A look at the band gap and formation energy of crystals that contain magnesium

What follows is a table of band gap and formation energy for 20 crystals that contain magnesium, all of it calculated with PBE in GPAW 26.7.0.

```
crystal	structure	band gap (eV)	formation energy (eV/atom)
Ba3MgP2O	P4/mmm	0.5	-1.229
Mg2HfSiO6	R3	4.8	-2.836
Mg2TiSiO6	R3	3.4	-2.766
Sr3MgPtO6	R-3c	2.6	-2.231
MgCoPCl	I-4m2	0.0	-0.409
MgZnSnO4	Pmc2_1	1.8	-1.842
MgVCu2O4	P-6m2	0.0	-1.370
MgZn2O3	Cc	1.5	-1.813
Mg2Cu3Au	R-3m	0.0	-0.243
Mg2Ni	P6_222	0.0	-0.175
MgAlHC	P4/mmm	0.0	0.120
Li2Mg3As2S	P4/mmm	0.0	-0.760
YMg4NbO8	I-4	3.2	-2.689
Mg5AlIn	C2/m	0.0	-0.040
Mg3ZnO4	P4/mmm	2.5	-2.335
MgCuO2	Ama2	0.0	-1.431
Mg3In2SiO8	Cm	2.3	-2.240
Mg2Pb	antifluorite	0.0	-0.083
Mg4ZnO5	I4/m	3.1	-2.408
MgZn2	C2/m	0.0	-0.038
```

The highest formation energy in the table belongs to MgAlHC, at 0.120 eV/atom, and the lowest to Mg2HfSiO6, at -2.836 eV/atom. I see a general tendency for the formation energy to be lower when the band gap is larger. It is a tendency, not a law. The rule does not hold for Ba3MgP2O compared with MgCuO2. Its band gap is larger (0.5 eV versus 0.0 eV), but its formation energy is higher (-1.229 eV/atom versus -1.431 eV/atom).

I should add that calculations of this kind say nothing about whether every one of these crystals can be made. Some exist only on paper.